Calculated values of maximum shift of a host atom and defect formation energy are given below for 10 point defects in crystals that contain vanadium. All were obtained with MACE-MPA-0 in MACE.

<table>
<tr><th>crystal</th><th>crystal structure</th><th>defect</th><th>max. shift of a host atom (Å)</th><th>defect formation energy (eV)</th></tr>
<tr><td>V2Si3C5</td><td>P3m1</td><td>Si vacancy (site 2 of 3), cell of 39 atoms</td><td>0.501</td><td>5.3</td></tr>
<tr><td>VAlC2</td><td>P6_3mc</td><td>H interstitial, cell of 33 atoms</td><td>0.234</td><td>0.2</td></tr>
<tr><td>HfV2</td><td>cubic Laves</td><td>Hf-on-V antisite, cell of 24 atoms</td><td>0.166</td><td>0.4</td></tr>
<tr><td>Ta2NbVN4</td><td>Cm</td><td>Ta vacancy (site 1 of 2), cell of 23 atoms</td><td>0.137</td><td>2.0</td></tr>
<tr><td>VNiSi</td><td>half-Heusler</td><td>V interstitial, cell of 25 atoms</td><td>0.123</td><td>0.2</td></tr>
<tr><td>HfVH4</td><td>R-3m</td><td>H vacancy (10-fold site), cell of 23 atoms</td><td>0.091</td><td>0.6</td></tr>
<tr><td>NbV2N3</td><td>P-6m2</td><td>Nb vacancy, cell of 23 atoms</td><td>0.084</td><td>2.2</td></tr>
<tr><td>V3Co</td><td>Pm-3n</td><td>Co vacancy, cell of 31 atoms</td><td>0.043</td><td>3.0</td></tr>
<tr><td>Ti3V2Si3</td><td>P6_3/mcm</td><td>V vacancy, cell of 31 atoms</td><td>0.039</td><td>2.6</td></tr>
<tr><td>V6GaGe</td><td>Pm-3</td><td>Ga-on-Ge antisite, cell of 32 atoms</td><td>0.013</td><td>0.5</td></tr>
</table>

A clear connection between the defect formation energy and the maximum shift of a host atom is not apparent in these data. A mean defect formation energy of 2.7 eV is obtained for the 3 crystals that contain silicon, compared with 1.3 eV for the rest.